Gap between filled and empty levels, substitution energy and change in volume per atom of tellurium-doped crystals

For 9 tellurium-doped crystals, the gap between filled and empty levels, substitution energy and change in volume per atom given below were calculated with rev-vdW-DF2, using VASP.

| crystal | crystal structure | defect | gap between filled and empty levels (eV) | substitution energy (eV) | change in volume (%) |
|---|---|---|---|---|---|
| InBr | Cmcm | Te-doped, cell of 24 atoms | 0.00 | 1.892 | -2.425 |
| SbSeI | P2_1/c | Te-doped, cell of 36 atoms | 0.00 | 1.674 | -0.640 |
| InI | Cmcm | Te-doped, cell of 24 atoms | 0.00 | 1.588 | -3.369 |
| HfS2 | CdI2 type | Te-doped, cell of 27 atoms | 0.72 | 1.561 | 3.143 |
| GeS | Pnma | Te-doped, cell of 32 atoms | 1.06 | 0.973 | 2.789 |
| W3MoSe4S4 | Pmm2 | Te-doped, cell of 24 atoms | 0.65 | 0.957 | 1.670 |
| Hf2Se3S | Pm | Te-doped, cell of 24 atoms | 0.28 | 0.876 | 1.802 |
| WMoSe3S | P3m1 | Te-doped, cell of 24 atoms | 0.68 | 0.749 | 1.631 |
| PbSe | Cmcm | Te-doped, cell of 24 atoms | 0.73 | 0.451 | 1.530 |

The change in volume per atom is largest for Te-doped HfS2, at 3.143 %, and smallest for Te-doped InI, at -3.369 %. The gap between filled and empty levels and the change in volume per atom tend to increase together across the table. Te-doped PbSe departs from this tendency: its gap between filled and empty levels is larger than that of Te-doped Hf2Se3S (0.73 eV against 0.28 eV), yet its change in volume per atom is smaller (1.530 % against 1.802 %). Averaged over the 5 crystals that contain sulfur, the change in volume per atom is 2.207 %. Over the other crystals it is -1.226 %. The pure elements serve as the reference for exchanged atoms in the defect energies, all defects being neutral.